# Crystals that contain nitrogen: calculated elastic constant C12, mean nearest-neighbour distance and elastic constant C44

For this numerical experiment the elastic constant C12, mean nearest-neighbour distance and elastic constant C44 of 7 crystals that contain nitrogen were calculated with PET-OMat-S, using UPET 0.3.1, and the results are collected in the following table. Unlike the other columns, the mean atomic mass was not calculated but derived from the formula of each crystal.

```
crystal            C12 (GPa)  mean nearest-neighbour distance (Å)  mean atomic mass (u)  C44 (GPa)
InSbAsN (P3m1)         69.31                               2.3693                 81.38      19.35
TaVN (P4/nmm)         215.81                               2.1282                 81.97      99.05
TiMoCN (P3m1)         147.44                               2.1552                 42.46     121.10
ScAl2InN4 (R-3m)      124.95                               2.1395                 33.72     123.08
Zr3HfNb2N6 (P3m1)     159.47                               2.2566                 60.17     167.91
B2PN (P-4m2)           63.51                               1.7414                 16.65     226.56
ZrW5N6 (P-31m)        247.36                               2.2035                 91.21     272.59
```

Comparing the elastic constant C44 with the mean nearest-neighbour distance, we find no consistent pattern in these data. At the upper end of the elastic constant C44 values stands ZrW5N6 with 272.59 GPa, and at the lower end stands InSbAsN with 19.35 GPa.